**Band gaps of crystals of space group C2/m that contain carbon**

Below are band gaps of 9 crystals of space group C2/m that contain carbon. The values come from PBEsol calculations run in Quantum ESPRESSO 7.5. Structures were relaxed beforehand with PBE. Unlike the other columns, mean atomic mass is fixed by the formula.

| crystal | band gap (eV) | mean atomic mass (u) |
|---|---|---|
| ZrTa2C3 | 0.0 | 81.5 |
| TaNb2CN2 | 0.0 | 67.8 |
| Si3PbC | 0.0 | 60.7 |
| Ag2CO3 | 0.3 | 46.0 |
| Si3SnC | 0.0 | 43.0 |
| Na2CO3 | 3.7 | 17.7 |
| NaLiCO3 | 4.1 | 15.0 |
| NaLi3C2O6 | 3.9 | 13.7 |
| Li2CO3 | 4.4 | 12.3 |

For the 3 crystals that contain lithium, the mean band gap comes to 4.1 eV. The other crystals give 0.7 eV. A larger band gap generally goes with a lower mean atomic mass, though not in every case. Compare Ag2CO3 and Si3SnC: band gap is 0.3 eV and 0.0 eV, mean atomic mass is 46.0 u and 43.0 u. So Ag2CO3 has the larger band gap but the higher mean atomic mass.

Whether all of these crystals can be made is not settled by calculations of this kind. Some are known only on paper.